# Substitution energy and maximum gap near the Fermi level of point defects in crystals that contain sulfur

The table lists 9 point defects in crystals that contain sulfur. For each, it gives the substitution energy and maximum gap near the Fermi level. All values were calculated with PBEsol in VASP.

| crystal | crystal structure | defect | substitution energy (eV) | max. gap near the Fermi level (eV) |
|---|---|---|---|---|
| Zn3P2S8 | P-4n2 | Li-doped, cell of 26 atoms | 0.144 | 2.3 |
| MgCdS2 | P3m1 | Al-doped, cell of 36 atoms | 0.116 | 1.9 |
| AlAgS2 | P3m1 | Sc-doped, cell of 36 atoms | −1.838 | 1.7 |
| MgS | NiAs type | Mn-doped, cell of 36 atoms | 2.094 | 1.3 |
| KY2CuS4 | Cmcm | Pd-doped, cell of 32 atoms | 0.754 | 0.7 |
| MgZn3TeS3 | P3m1 | I-doped, cell of 32 atoms | 0.830 | 0.7 |
| ScTlS2 | P6_3/mmc | Cd-doped, +1% biaxial strain in the (0001) plane, cell of 32 atoms | 4.557 | 0.7 |
| SnS2 | I4_1/amd | Be-doped, cell of 24 atoms | 1.403 | 0.6 |
| Zr2SN2 | P6_3/mmc | As-doped, cell of 30 atoms | 2.777 | 0.4 |

The top value of the maximum gap near the Fermi level belongs to Li-doped Zn3P2S8: 2.3 eV. The bottom value belongs to As-doped Zr2SN2: 0.4 eV. A higher substitution energy mostly goes with a smaller maximum gap near the Fermi level. The link is not strict. An exception is Li-doped Zn3P2S8 compared with Sc-doped AlAgS2. Its substitution energy is higher: 0.144 eV versus −1.838 eV. Its maximum gap near the Fermi level is larger: 2.3 eV versus 1.7 eV.

Two conventions apply. The defects are neutral. Atoms are exchanged with the pure elements.